Crystals that contain phosphorus: calculated longitudinal speed of sound, elastic constant C33 and Young's modulus

Calculated values of longitudinal speed of sound, elastic constant C33 and Young's modulus are given below for 13 crystals that contain phosphorus. All were obtained with PBEsol in VASP 6.6.1.

| crystal | longitudinal speed of sound (km/s) | C33 (GPa) | Young's modulus (GPa) |
|---|---|---|---|
| LiAg2PS4 (I-42m) | 4.27 | 70.80 | 39.48 |
| In4Sb2AsP (R3m) | 3.80 | 92.00 | 58.15 |
| In2SbP (R-3m) | 3.79 | 93.69 | 59.80 |
| Ga2InSb2P (I-4m2) | 4.15 | 83.80 | 71.27 |
| Al4As2PN (R3m) | 6.22 | 187.99 | 82.99 |
| HgP2 (P4_32_12) | 4.13 | 114.04 | 83.90 |
| AlIn5P6 (P-4m2) | 5.09 | 97.73 | 87.97 |
| Al5As4P (I-4m2) | 6.12 | 110.84 | 103.35 |
| AlGa3InP5 (R3m) | 5.97 | 163.72 | 114.82 |
| Al4P3N (R3m) | 7.90 | 213.30 | 115.54 |
| Al2BAsP2 (I-4m2) | 7.37 | 183.77 | 135.15 |
| LuPO4 (I4_1/amd) | 6.23 | 381.83 | 187.67 |
| B4AsP3 (I-42m) | 10.04 | 327.39 | 350.54 |

The longitudinal speed of sound and the Young's modulus tend to rise together, with a higher longitudinal speed of sound usually accompanied by a higher Young's modulus. An exception is seen for LiAg2PS4 and In2SbP: LiAg2PS4 has the higher longitudinal speed of sound of the two (4.27 km/s against 3.79 km/s), yet its Young's modulus is lower (39.48 GPa against 59.80 GPa). Of the crystals listed, B4AsP3 has the highest longitudinal speed of sound, at 10.04 km/s, and In2SbP the lowest, at 3.79 km/s.